## Mean nearest-neighbour distance and shear modulus, crystals of three elements

Below are mean nearest-neighbour distance and shear modulus of 8 crystals of three elements. All values were calculated with PBE in VASP.

```
crystal         structure  mean nearest-neighbour distance (Å)  shear modulus (GPa)
InCuTe2            P4/mmm                               2.9417                25.68
Ca4S3O              Pm-3m                               2.7738                43.97
NbAlRu2           Heusler                               2.6771               118.95
CaHfS3                R32                               2.5993                27.54
AlGa4P5               I-4                               2.3815                50.36
RuAsP              Pmn2_1                               2.3610               119.96
SrTaO3   cubic perovskite                               2.2012                80.89
GeSiC2              P-4m2                               1.9267               165.15
```

- Of all entries, InCuTe2 has the largest mean nearest-neighbour distance, 2.9417 Å, and GeSiC2 the smallest mean nearest-neighbour distance, 1.9267 Å.
- A higher shear modulus generally goes with a smaller mean nearest-neighbour distance here, though not in every case.
- One exception: the shear modulus of NbAlRu2 is higher than that of AlGa4P5, 118.95 GPa against 50.36 GPa, yet its mean nearest-neighbour distance, 2.6771 Å, is larger than 2.3815 Å.